For 7 crystals that contain chromium we calculated the formation energy, volume per atom and density with HSE06, using the unnamed plane-wave code, and the results are collected in the following table. Unlike the other columns, the mean atomic mass is not calculated here but taken from the formula.

| crystal | formation energy (eV/atom) | volume per atom (Å³) | density (g/cm³) | mean atomic mass (u) |
|---|---|---|---|---|
| Cr6GeSn (P-3m1) | 0.92 | 13.06 | 8.000 | 62.9 |
| Nb2Cr3Mo (R-3m) | 0.57 | 14.40 | 8.416 | 73.0 |
| ScCrO3 (R3c) | -3.03 | 10.48 | 4.591 | 29.0 |
| VCrNi8 (P4/m) | 0.21 | 10.59 | 8.980 | 57.2 |
| Cr3Sn (P6_3/mmc) | 0.98 | 14.08 | 8.100 | 68.7 |
| CrNi4 (I4/m) | 0.45 | 10.43 | 9.129 | 57.4 |
| Nb8Cr (I4/mmm) | 0.15 | 17.13 | 8.568 | 88.4 |

The volume per atom and the mean atomic mass mostly rise together here. ScCrO3 and CrNi4 go against this. Although ScCrO3 has the larger volume per atom of the two, 10.48 Å³ against 10.43 Å³, its mean atomic mass is lower, 29.0 u against 57.4 u. Nb8Cr has the largest volume per atom here, 17.13 Å³, while CrNi4 has the smallest volume per atom, 10.43 Å³.